**Results for films that contain oxygen: surface energy, ionisation energy and mean nearest-neighbour distance**

The table lists the surface energy, ionisation energy and mean nearest-neighbour distance of 19 films that contain oxygen, calculated with PBEsol in VASP.

```
crystal          crystal structure    film  surface energy (J/m²)  ionisation energy (eV)  mean nearest-neighbour distance (Å)
Li2MnO2(0001)                P-3m1  20.9 Å                  0.470                    1.67                                 2.00
LuInO3(0001)                   R-3   9.8 Å                  1.661                    3.84                                 2.11
LaLuO3(11-20)                 P3m1   5.6 Å                  1.265                    3.95                                 2.16
Bi2SO2(100)                 I4/mmm   3.8 Å                  0.413                    5.02                                 2.25
Sc2O3(10-11)                  R-3c   8.8 Å                  1.832                    5.68                                 1.99
MgZn3Hg2O6(100)                 C2  10.1 Å                  0.628                    5.89                                 1.96
Li2CO3(001)                   C2/c   5.6 Å                  0.199                    6.04                                 1.48
AlAgO2(010)                 Pna2_1   3.4 Å                  1.296                    6.16                                 1.82
KBrO3(11-20)                   R3m   8.9 Å                  0.167                    6.59                                 1.90
Al4SiO8(001)                  C2/m  22.1 Å                  1.887                    6.60                                 1.77
ZnSb2O6(001)              P4_2/mnm  18.7 Å                  2.091                    7.12                                 1.98
BiPO4(001)                    Cmcm   7.2 Å                  0.361                    7.23                                 1.67
TiGeO4(100)                  I-4m2   7.4 Å                  0.812                    7.37                                 1.83
TiO2(100)                     C2/m  11.7 Å                  0.794                    7.55                                 1.84
CaCdS2O8(010)                 Amm2   6.9 Å                  0.225                    7.62                                 1.62
HfTiO4(100)                     C2   9.7 Å                  1.052                    7.69                                 1.88
SiO2(110)                   C222_1   8.7 Å                  1.097                    8.27                                 1.62
SnSiO4(010)                     Pc  16.0 Å                  0.732                    8.29                                 1.68
SiGeO4(010)                 P2_1/c   4.3 Å                  1.121                    8.69                                 1.74
```

The ionisation energy mostly runs against the mean nearest-neighbour distance: crystals with a larger mean nearest-neighbour distance generally show a lower ionisation energy. Not every pair follows the tendency. HfTiO4(100) has the larger mean nearest-neighbour distance (1.88 Å, compared with 1.48 Å for Li2CO3(001)), yet its ionisation energy is higher (7.69 eV, compared with 6.04 eV). With 8.69 eV, the ionisation energy of SiGeO4(010) is the highest in the table. The ionisation energy of Li2MnO2(0001), 1.67 eV, is the lowest. Li2MnO2(0001) and Sc2O3(10-11) almost share a mean nearest-neighbour distance (2.00 Å, 1.99 Å), while their ionisation energy values, 1.67 eV and 5.68 eV, lie clearly apart. If we take only the 4 crystals that contain silicon, the mean ionisation energy is 7.96 eV. The crystals outside this group give a mean of 5.96 eV.